### Computed effective hole mass, c-axis lattice thermal conductivity at 300 K and effective electron mass for crystals of space group P-3m1

The table below collects the effective hole mass, c-axis lattice thermal conductivity at 300 K and effective electron mass for 11 crystals of space group P-3m1, computed with r2SCAN in VASP 6.6.1.

\begin{tabular}{lrrr}
\hline
crystal & hole mass (mₑ) & c-axis lattice thermal conductivity at 300 K (W/(m K)) & electron mass (mₑ) \\
\hline
Ca2MgS3 & 0.56 & 10.6 & 0.449 \\
Sc2Al3InN6 & 0.65 & 10.5 & 0.507 \\
Sr2CaSe3 & 0.45 & 8.1 & 0.394 \\
Sr2CaO3 & 0.88 & 7.9 & 0.529 \\
Y3Sc2InN6 & 0.64 & 7.9 & 0.373 \\
Ca2MgSe3 & 0.45 & 6.5 & 0.426 \\
Sc2Ga3InN6 & 0.75 & 5.5 & 0.391 \\
Ca2MgTe3 & 0.37 & 3.7 & 0.395 \\
NaIrS2 & 0.91 & 2.7 & 0.410 \\
NaLi2LaSb2 & 0.33 & 2.7 & 0.414 \\
NaLi2LaP2 & 0.48 & 1.9 & 0.489 \\
\hline
\end{tabular}

There is no obvious connection in this table between the effective hole mass of a crystal and its c-axis lattice thermal conductivity at 300 K. If we look down the c-axis lattice thermal conductivity at 300 K column, Ca2MgS3 has the highest c-axis lattice thermal conductivity at 300 K, 10.6 W/(m K), while NaLi2LaP2 has the lowest c-axis lattice thermal conductivity at 300 K, 1.9 W/(m K).